Crystals that contain silicon: calculated densities of states near the Fermi level

Here we compare 12 crystals that contain silicon in terms of their densities of states near the Fermi level. The values were computed with LDA+SOC, using GPAW. These calculations start from structures previously relaxed with r2SCAN. The mean atomic mass is included for reference. It comes from the formula, not from the calculations.

| crystal | structure | DOS within 0.2 eV of the Fermi level (states/eV per atom) | mean atomic mass (u) |
|---|---|---|---|
| LiSi | Immm | 0.175 | 18 |
| Si5GeC4 | Imm2 | 0.086 | 26 |
| Si7Ge | R-3m | 0.443 | 34 |
| Ti3VSi4 | Pmmm | 0.651 | 38 |
| Ti3NbSi4 | Pmmm | 0.615 | 44 |
| MoSi2 | I4/mmm | 0.086 | 51 |
| CrMoSi2 | P2_1 | 0.898 | 51 |
| Ti3TaSi4 | Pmmm | 0.614 | 55 |
| VIrSi2 | Pmc2_1 | 0.554 | 75 |
| TaSi2 | P6_222 | 0.356 | 79 |
| PtSi2 | Pnnm | 0.354 | 84 |
| Pt4SiGe3 | Pm | 0.264 | 128 |

The density of states near the Fermi level does not follow the mean atomic mass in any recognisable way across this set.